We report here the band gaps of 9 crystals of space group P-3m1, as calculated at the SCAN level in VASP. The crystal structures used in these calculations had previously been relaxed with PBEsol. Unlike the other columns, the mean atomic mass is obtained from the formula rather than from the calculations.

| crystal | band gap (eV) | mean atomic mass (u) |
|---|---|---|
| PtWTe4 | 0.00 | 148.22 |
| Al2InPt | 0.00 | 90.97 |
| TiTaNbC3 | 0.00 | 59.63 |
| AlGaAg2O4 | 1.45 | 47.06 |
| CoNi5O6 | 1.06 | 37.37 |
| Mg2SnO4 | 2.55 | 33.05 |
| Mg2GeO4 | 4.04 | 26.46 |
| Si5C | 0.00 | 25.41 |
| Mg2SiO4 | 5.47 | 20.10 |

In the series Mg2SiO4 5.47 eV, Mg2GeO4 4.04 eV, Mg2SnO4 2.55 eV, in which a single element is replaced by the next one down its group, the band gap decreases at each step. In general, the band gap tends to be smaller where the mean atomic mass is higher. The comparison of AlGaAg2O4 with Si5C runs counter to this trend. Although AlGaAg2O4 has the higher mean atomic mass of the two (47.06 u against 25.41 u), its band gap is larger (1.45 eV against 0.00 eV). Of the crystals in the table, 3 contain magnesium. Their mean band gap is 4.02 eV, whereas the remaining crystals average 0.42 eV.